In the table below, 13 crystals of space group P3m1 that contain carbon are listed together with their formation energy and volume per atom, which were calculated with MACE-MPA-0 using MACE 0.3.16.

```
crystal      formation energy (eV/atom)  volume per atom (Å³)
HfTa2SiC2                       -0.6066                 13.41
Si4GeC                           0.2804                 17.45
HfSi5C6                         -0.1343                 11.50
TaMoCN                          -0.4254                 10.81
In2CO                           -0.1684                 16.78
SiSn4C3                          1.0257                 18.07
TiSnPbC                          0.7207                 21.39
HfTi2CN2                        -1.5079                 10.56
ZrTa5Ge3C3                       0.0702                 17.44
ZrCdSeC                          0.1124                 23.21
Si12Sn3C                         0.1652                 21.29
HfSi3C4                         -0.0785                 12.00
Al2Ga2SiCO2                     -0.6784                 14.49
```

The smallest volume per atom is obtained for HfTi2CN2, with 10.56 Å³, and the largest for ZrCdSeC, with 23.21 Å³. As a rule, the crystals with the larger volume per atom are also those with the higher formation energy. ZrCdSeC and SiSn4C3 run against this tendency. Although ZrCdSeC has the larger volume per atom (23.21 Å³, compared with 18.07 Å³ for SiSn4C3), its formation energy of 0.1124 eV/atom is lower than the 1.0257 eV/atom of SiSn4C3. Averaged over the 4 crystals that contain hafnium, the volume per atom is 11.87 Å³, and averaged over the others, 17.88 Å³.